Crystals of space group I4/mmm: volume per atom and maximum atomic spin moment

The numbers below are calculated, not measured. They give volume per atom and maximum atomic spin moment for 16 crystals of space group I4/mmm, from PBE+U runs in VASP 6.6.1. The mean atomic mass is not a result of the runs. It comes from the formula.

| crystal | mean atomic mass (u) | volume per atom (Å³) | max. spin moment of an atom (μB) |
|---|---|---|---|
| Cs3Mn2F7 | 53 | 19.15 | 4.67 |
| Gd3Ag4Si6 | 82 | 19.47 | 6.91 |
| Eu2NiHg10 | 182 | 26.55 | 6.76 |
| Cs2KMn2F7 | 46 | 18.42 | 4.66 |
| Li3Ni4O4F3 | 27 | 9.02 | 1.75 |
| Gd2Zr2Co4Ge7 | 83 | 16.35 | 6.92 |
| Cs2KMnF6 | 47 | 19.57 | 3.82 |
| MgV2F8 | 25 | 11.09 | 1.93 |
| Ba3V2O7 | 52 | 14.46 | 0.99 |
| Ba4EuHf4S13 | 83 | 25.72 | 6.74 |
| CsRb2Ni2F7 | 46 | 16.36 | 1.83 |
| Cs2MnHgF6 | 64 | 18.54 | 4.63 |
| Sr2MnTl2O6 | 67 | 15.03 | 3.83 |
| K2NaNi2F7 | 29 | 14.26 | 1.82 |
| Rb3VF6 | 42 | 19.96 | 1.90 |
| Mg6VO8 | 22 | 10.21 | 0.98 |

There is a rough trend. A higher mean atomic mass mostly comes with a larger volume per atom. Rb3VF6 and Gd2Zr2Co4Ge7 are a counterexample. With 83 u against 42 u, Gd2Zr2Co4Ge7 has the higher mean atomic mass. But its volume per atom is smaller: 16.35 Å³, against 19.96 Å³ for Rb3VF6. Sr2MnTl2O6 does not follow the tendency either, compared with Cs2KMnF6. Its mean atomic mass is higher, at 67 u against 47 u. Its volume per atom is smaller, though, at 15.03 Å³ against 19.57 Å³.